We report the Fermi velocity and mean nearest-neighbour distance of 10 crystals of three elements, calculated at the r2SCAN+rVV10 level with VASP.

```json
[
  {"crystal": "TiCoSi (half-Heusler)", "mean Fermi velocity (×10⁵ m/s)": 1.6, "mean nearest-neighbour distance (Å)": 2.394},
  {"crystal": "TiTaSi2 (P4/mmm)", "mean Fermi velocity (×10⁵ m/s)": 4.6, "mean nearest-neighbour distance (Å)": 2.547},
  {"crystal": "ZrTaSi2 (P4/mmm)", "mean Fermi velocity (×10⁵ m/s)": 5.0, "mean nearest-neighbour distance (Å)": 2.613},
  {"crystal": "TlAgSe2 (I-4m2)", "mean Fermi velocity (×10⁵ m/s)": 5.4, "mean nearest-neighbour distance (Å)": 2.734},
  {"crystal": "HfTaSi2 (P4/mmm)", "mean Fermi velocity (×10⁵ m/s)": 5.4, "mean nearest-neighbour distance (Å)": 2.604},
  {"crystal": "ZnGeSe2 (P4mm)", "mean Fermi velocity (×10⁵ m/s)": 5.5, "mean nearest-neighbour distance (Å)": 2.547},
  {"crystal": "YAlAs2 (P4/mmm)", "mean Fermi velocity (×10⁵ m/s)": 6.1, "mean nearest-neighbour distance (Å)": 2.794},
  {"crystal": "HgCdTe2 (P4/mmm)", "mean Fermi velocity (×10⁵ m/s)": 6.5, "mean nearest-neighbour distance (Å)": 3.027},
  {"crystal": "TlAgTe2 (I-4m2)", "mean Fermi velocity (×10⁵ m/s)": 8.9, "mean nearest-neighbour distance (Å)": 2.975},
  {"crystal": "GeTeSe (P3m1)", "mean Fermi velocity (×10⁵ m/s)": 9.0, "mean nearest-neighbour distance (Å)": 2.757}
]
```

The highest Fermi velocity in the table belongs to GeTeSe (9.0 ×10⁵ m/s), and the lowest to TiCoSi (1.6 ×10⁵ m/s). In broad terms, the mean nearest-neighbour distance tends to be larger where the Fermi velocity is higher.

ZnGeSe2 and ZrTaSi2 run counter to this tendency. The Fermi velocity of ZnGeSe2 (5.5 ×10⁵ m/s) exceeds that of ZrTaSi2 (5.0 ×10⁵ m/s), whereas the mean nearest-neighbour distance of ZnGeSe2 (2.547 Å) is smaller than that of ZrTaSi2 (2.613 Å). Another deviation concerns GeTeSe and HgCdTe2. Although the Fermi velocity of GeTeSe is higher (9.0 ×10⁵ m/s versus 6.5 ×10⁵ m/s), its mean nearest-neighbour distance is smaller (2.757 Å versus 3.027 Å). The mean Fermi velocity is 8.1 ×10⁵ m/s for the 3 crystals that contain tellurium and 4.8 ×10⁵ m/s for all others.